# Crystals that contain zirconium and their formation energies

The table below holds 10 crystals that contain zirconium. Its columns give the formation energies. The values come from calculations with r2SCAN in the unnamed code. Note the difference in origin: the mean atomic mass is set by the formula, while the other values are calculated.

| crystal | structure | formation energy (eV/atom) | mean atomic mass (u) |
|---|---|---|---|
| BaSrZrTiO6 | P4/nmm | -3.50 | 46 |
| ZrTaV4 | Cm | 0.00 | 79 |
| Zr2S3O | Pmc2_1 | -2.12 | 49 |
| Zr3Al3PdIr2 | P-62m | -0.97 | 94 |
| Mg4ZrHfO8 | C2/m | -3.24 | 35 |
| ZrAl2W3C2 | P3m1 | -0.21 | 90 |
| BaSrZrTiO6 | Pm | -3.49 | 46 |
| Zr2AlC | P6_3/mmc | -0.78 | 55 |
| ZrTaSiN | R3m | -0.82 | 79 |
| Zr3Mo3C2N4 | P-3m1 | -0.49 | 53 |

The highest formation energy in the table is that of ZrTaV4. The lowest is that of BaSrZrTiO6 (P4/nmm). Crystals with a higher mean atomic mass mostly have a higher formation energy as well. This is a tendency, not a strict rule.

Compare Zr3Al3PdIr2 with Zr3Mo3C2N4. The mean atomic mass of Zr3Al3PdIr2 is higher, 94 u against 53 u. But the formation energy of Zr3Al3PdIr2 is lower, -0.97 eV/atom against -0.49 eV/atom. Among the crystals that contain oxygen, 4 in all, the mean formation energy is -3.09 eV/atom. Among the remaining ones it is -0.55 eV/atom.